The table lists the mean nearest-neighbour distance and density of 8 crystals of space group P4/nmm that contain oxygen, calculated with PET-OMAD-S in UPET. The mean atomic mass is not a calculated quantity. It follows directly from the chemical formula.

| crystal | mean nearest-neighbour distance (Å) | mean atomic mass (u) | density (g/cm³) |
|---|---|---|---|
| HfSiO | 2.21 | 74 | 9.656 |
| CuBiTeO | 2.49 | 104 | 9.064 |
| LaCuSeO | 2.42 | 74 | 7.037 |
| LaAgSO | 2.49 | 74 | 6.669 |
| LaZnPO | 2.42 | 63 | 5.964 |
| LaOF | 2.39 | 58 | 5.793 |
| Zn3SiO5 | 1.79 | 34 | 5.327 |
| NbPO5 | 1.61 | 29 | 3.993 |

The highest density is found for HfSiO, the lowest density for NbPO5. Crystals with a higher mean atomic mass tend to have a higher density.

Compared with HfSiO, CuBiTeO has a higher mean atomic mass (104 u against 74 u), while its density is lower (9.064 g/cm³ against 9.656 g/cm³). Although its atoms are heavier, CuBiTeO is less dense than HfSiO because each atom takes up more room (19.1 Å³ against 12.8 Å³). Density being the mean atomic mass over the volume per atom, the volume difference outweighs the mass difference.